Results for crystals that contain iron: net spin moment per atom, bulk modulus, longitudinal speed of sound and volume per atom

This table gives the net spin moment per atom, bulk modulus, longitudinal speed of sound and volume per atom for 11 crystals that contain iron. The values come from calculations with LDA, done in the unnamed plane-wave code.

```
crystal            structure  net moment per atom (μB)  bulk modulus (GPa)  longitudinal speed of sound (km/s)  volume per atom (Å³)
V4FeCuO12                P-1                      0.28               40.14                                4.37                 11.91
ZnFe2Co4Si            P4/mmm                      1.21              245.70                                6.62                 10.48
AlFe7                 I4/mmm                      1.54              228.37                                6.72                 10.56
Al3Fe5                  Cmmm                      0.39              227.47                                7.63                 10.79
Mn4FeCo3              P4/mmm                      1.82              253.21                                6.66                 10.58
ZnFe2Co4Si            P4/nmm                      1.21              243.86                                6.58                 10.48
LaFeO3      cubic perovskite                      0.51              219.10                                6.81                 10.65
MnFe               CsCl type                      1.44              288.82                                7.04                 10.30
FeNiPt2               P4/mmm                      1.12              264.45                                5.04                 12.83
FeCo               CsCl type                      2.16              248.02                                6.52                 10.56
BaLaFe2O6              Fm-3m                      0.62              198.02                                6.88                 11.00
```

The longitudinal speed of sound ranges from 4.37 km/s for V4FeCuO12 to 7.63 km/s for Al3Fe5. For these crystals, the longitudinal speed of sound and the volume per atom appear unrelated.